**Results for crystals that contain zinc (mean nearest-neighbour distance, density and band gap)**

For this table I ran GPAW 26.7.0 with PBEsol on 17 crystals that contain zinc and took their mean nearest-neighbour distance, density and band gap from the output. The column with the mean atomic mass is taken from the formula, not from the calculations.

```
crystal,mean nearest-neighbour distance (Å),density (g/cm³),mean atomic mass (u),band gap (eV)
BaZn2Sn2 (P4/nmm),2.88,6.798,101.1,0.00
LaZnPt2 (P4/mmm),2.80,13.241,148.6,0.00
TaZn2 (Cmmm),2.72,11.524,103.9,0.00
Li2ZnGaAg4 (P4/mmm),2.69,7.997,72.6,0.00
LiZn7 (P-6m2),2.67,6.939,58.1,0.00
NaZnP (half-Heusler),2.62,3.577,39.8,0.63
Zn3Pt3Sn2 (R3m),2.58,11.284,127.3,0.00
Zn2AlCuTe4 (I-4),2.58,5.557,91.5,1.07
Ta3ZnGa (Cmmm),2.53,13.913,135.6,0.00
Zn2Pb2Se3S (Pm),2.50,6.570,101.8,0.75
Zn2Fe3Au (P-3m1),2.48,10.555,82.5,0.00
Zn4TeSe3 (Amm2),2.46,5.496,78.3,0.74
Zn4TeSe2S (P1),2.40,5.277,72.4,0.82
Zn5TeSeS3 (Imm2),2.38,4.891,63.0,1.11
Zn3HgS4 (P-43m),2.36,5.280,65.6,1.27
MgZn3S4 (I-42m),2.34,3.611,43.6,2.33
ZnO (zinc blende),1.97,5.734,40.7,0.59
```

The spread in mean nearest-neighbour distance is set by BaZn2Sn2, at 2.88 Å, and ZnO, at 1.97 Å. There is a loose tendency for crystals with a larger mean nearest-neighbour distance to have a smaller band gap.

NaZnP and Zn2Fe3Au don't fit the trend. Although NaZnP has the larger mean nearest-neighbour distance (2.62 Å versus 2.48 Å), its band gap is larger: 0.63 eV against 0.00 eV. I find almost equal mean nearest-neighbour distances for Zn3HgS4 and MgZn3S4, 2.36 Å and 2.34 Å, yet the band gap is 1.27 eV for one and 2.33 eV for the other.